Point defects in crystals that contain phosphorus and their maximum atomic spin moment and maximum gap near the Fermi level

Below you'll find 8 point defects in crystals that contain phosphorus with their maximum atomic spin moment and maximum gap near the Fermi level. These are calculated values. The method was HSEsol, run in VASP 6.6.1. The crystal structures had been relaxed beforehand with PBE, a different method from the one used here.

| crystal | crystal structure | defect | max. spin moment of an atom (μB) | max. gap near the Fermi level (eV) |
|---|---|---|---|---|
| BPO4 | I-4 | Si-doped, cell of 30 atoms | 0.20 | 7.785 |
| ScPO4 | I4_1/amd | Si-doped, cell of 36 atoms | 0.20 | 5.711 |
| NbPO5 | P4/nmm | Nb vacancy, cell of 27 atoms | 1.50 | 1.998 |
| Y3ZnTlP4 | P-43m | Pb-doped, cell of 36 atoms | 0.05 | 0.967 |
| LiP5 | Pna2_1 | P vacancy (site 1 of 5), cell of 23 atoms | 0.28 | 0.825 |
| AlInAsP | R3m | In vacancy, cell of 27 atoms | 0.11 | 0.592 |
| AlP | zinc blende | Al-on-P antisite, cell of 32 atoms | 0.18 | 0.416 |
| InP | wurtzite | In-on-P antisite, cell of 36 atoms | 0.32 | 0.322 |

In this set, the maximum atomic spin moment doesn't follow the maximum gap near the Fermi level in any clear direction.